## Lattice parameter a, bulk modulus and lattice parameter b of crystals of space group P2/m that contain nitrogen

In this experiment 11 crystals of space group P2/m that contain nitrogen were calculated with PET-OMat-S in UPET, and their lattice parameter a, bulk modulus and lattice parameter b are set out below.

```
crystal	a (Å)	bulk modulus (GPa)	b (Å)
Y3Sc2InN6	5.8252	160.4	3.3721
Li4ScNbN4	5.4587	122.6	3.2075
Zr2Hf3CrN6	5.5027	247.1	3.1857
Nb6CN5	5.4669	279.6	3.1446
ScAlIn2N4	5.5271	180.4	3.2008
ZrNb7N8	5.4916	276.5	3.1553
HfNb7N8	5.5120	278.2	3.1448
NbMo3N4	4.9673	331.9	2.8701
TiNb7N8	5.4490	278.1	3.1076
HfCr2AlN4	5.0541	256.4	3.0378
Y2ScInN4	5.8008	165.1	3.3807
```

Sorting the table by bulk modulus shows the lattice parameter b decreasing for the most part. HfNb7N8 and HfCr2AlN4 do not fit the pattern. With 278.2 GPa, HfNb7N8 has a higher bulk modulus than HfCr2AlN4 with 256.4 GPa, yet the lattice parameter b of HfNb7N8 (3.1448 Å) is larger than that of HfCr2AlN4 (3.0378 Å).